## Table of band gaps for crystals of three elements

This log entry collects the band gaps of 8 crystals of three elements, calculated at the PBEsol level in GPAW 26.7.0. Relaxation of the structures was done separately, with PBE, ahead of these runs. Mean atomic mass comes from the chemical formula, not from the calculations.

\begin{tabular}{lrrr}
\hline
crystal & structure & mean atomic mass (u) & band gap (eV) \\
\hline
NbAlO4 & P-4m2 & 30.65 & 2.1 \\
LiMgAs & half-Heusler & 35.39 & 1.4 \\
Si2SnC & Pmn2\_1 & 46.72 & 0.2 \\
Cr2AsP & Pmn2\_1 & 52.47 & 0.0 \\
CoRuSi2 & P4/mmm & 54.04 & 0.0 \\
Zn2CdS3 & P3m1 & 56.56 & 1.2 \\
TaWC2 & Pmm2 & 97.20 & 0.0 \\
Ba2ZrTe4 & I4/mmm & 125.18 & 0.0 \\
\hline
\end{tabular}

Set side by side, band gap and mean atomic mass mostly run against each other, a larger band gap going with a lower mean atomic mass. An exception is Zn2CdS3 against Cr2AsP. Its band gap is larger (1.2 eV against 0.0 eV), yet its mean atomic mass is higher (56.56 u against 52.47 u).